Calculated net spin moment per atom, density of states near the Fermi level and work function of films that contain cobalt

The table lists the net spin moment per atom, density of states near the Fermi level and work function of 9 films that contain cobalt, calculated with BLYP in SIESTA 5.4.2. The crystal structures were relaxed beforehand with PBE.

```
crystal          crystal structure                     film  net moment per atom (μB)  DOS within 0.2 eV of the Fermi level (states/eV per atom)  work function (eV)
Co3Ir2(001)                   Immm                   19.4 Å                     1.054                                                      1.411               4.013
FeCo2Ni2Ru(001)                  –  12 Å, Ru at the surface                     1.370                                                      1.285               4.697
CrCo2Si(110)               Heusler                    4.0 Å                     0.630                                                      1.201               3.978
FeCo2Ni2Mo(001)                  –  12 Å, Mo at the surface                     0.952                                                      1.191               4.305
Fe4Co(110)                    I4/m                    4.5 Å                     2.616                                                      1.169               3.331
FeCo2Ni2Pd(001)                  –  12 Å, Pd at the surface                     1.306                                                      1.046               4.669
FeCoNi(001)                      –  12 Å, Fe at the surface                     1.694                                                      0.913               4.408
Fe2CoPd(110)                P4/mmm                    7.8 Å                     1.965                                                      0.885               4.043
ScHfCo2(110)               Heusler                    8.9 Å                     0.019                                                      0.714               3.102
```

Within this set, the work function does not follow the density of states near the Fermi level in any recognizable way. No crystal in the table exceeds the density of states near the Fermi level of Co3Ir2(001), which is 1.411 states/eV per atom. None falls below that of ScHfCo2(110), which is 0.714 states/eV per atom. With almost equal densities of states near the Fermi level, 1.191 states/eV per atom for FeCo2Ni2Mo(001) and 1.169 states/eV per atom for Fe4Co(110), the two crystals still differ markedly in work function: 4.305 eV against 3.331 eV.